**Crystals of three elements and their band gap and effective hole mass**

Here are 7 crystals of three elements. The columns show band gap and effective hole mass. These are calculated values. The method is WC, and the program is SIESTA. A separate method was used for the structures. They were relaxed with PBE first. The atomic mass values are not results of the calculations. They follow from the composition in the formula.

```json
[
  {"crystal": "Ga6P5N", "structure": "P31m", "band gap (eV)": 0.5, "hole mass (mₑ)": 0.23, "mean atomic mass (u)": 48.9},
  {"crystal": "Sc2GaN3", "structure": "Immm", "band gap (eV)": 0.8, "hole mass (mₑ)": 0.42, "mean atomic mass (u)": 33.6},
  {"crystal": "CuAgS", "structure": "Pnma", "band gap (eV)": 0.6, "hole mass (mₑ)": 0.53, "mean atomic mass (u)": 67.8},
  {"crystal": "Sc4InN5", "structure": "C2/m", "band gap (eV)": 0.7, "hole mass (mₑ)": 0.49, "mean atomic mass (u)": 36.5},
  {"crystal": "Al2SeS", "structure": "Pmn2_1", "band gap (eV)": 1.6, "hole mass (mₑ)": 0.97, "mean atomic mass (u)": 41.2},
  {"crystal": "Na2PtO3", "structure": "Fddd", "band gap (eV)": 1.4, "hole mass (mₑ)": 1.89, "mean atomic mass (u)": 48.2},
  {"crystal": "GaBP2", "structure": "P3m1", "band gap (eV)": 0.3, "hole mass (mₑ)": 0.32, "mean atomic mass (u)": 35.6}
]
```

Na2PtO3 has the largest effective hole mass in the table, at 1.89 mₑ. Ga6P5N has the smallest, at 0.23 mₑ. The effective hole mass tends to follow the band gap. Crystals whose band gap is larger mostly have an effective hole mass that is larger. An exception is Sc2GaN3 compared with CuAgS. Its band gap is larger: 0.8 eV versus 0.6 eV. Its effective hole mass is smaller: 0.42 mₑ versus 0.53 mₑ.